**Point defects in crystals that contain gallium: maximum shift of a host atom and outward shift of the neighbours**

Maximum shift of a host atom and outward shift of the neighbours, calculated with PET-OMat-S in UPET, for 9 point defects in crystals that contain gallium. Values are below.

| crystal | crystal structure | defect | max. shift of a host atom (Å) | mean outward shift of neighbours (Å) |
|---|---|---|---|---|
| Al3GaO6 | R3 | O vacancy (site 1 of 2), cell of 39 atoms | 0.549 | -0.07 |
| Ga5As3P2 | R3m | Ga-on-P antisite (site 2 of 2), cell of 30 atoms | 0.080 | 0.07 |
| GaIn3P4 | R3m | In-on-P antisite (site 2 of 4), cell of 32 atoms | 0.209 | 0.18 |
| GaInCuO4 | R3m | Ga vacancy, cell of 27 atoms | 0.272 | 0.19 |
| Al3GaAs2P2 | Pmm2 | P-on-Al antisite (site 2 of 3), cell of 32 atoms | 0.048 | 0.04 |
| Al2Ga3InP6 | Pmm2 | P vacancy (site 3 of 4), cell of 23 atoms | 0.307 | -0.14 |
| Ga5As4P | Cm | P-on-As antisite (site 2 of 4), cell of 30 atoms | 0.076 | -0.07 |
| Ga2TeSe | – | Se-on-Te antisite, sheet, cell of 36 atoms | 0.073 | -0.05 |
| GaInN2 | P3m1 | In-on-Ga antisite, cell of 36 atoms | 0.159 | 0.16 |

Largest value of maximum shift of a host atom is for the O vacancy in Al3GaO6 (0.549 Å). Smallest is for the P-on-Al antisite in Al3GaAs2P2 (0.048 Å). Outward shift of the neighbours shows no clear dependence on maximum shift of a host atom in these rows.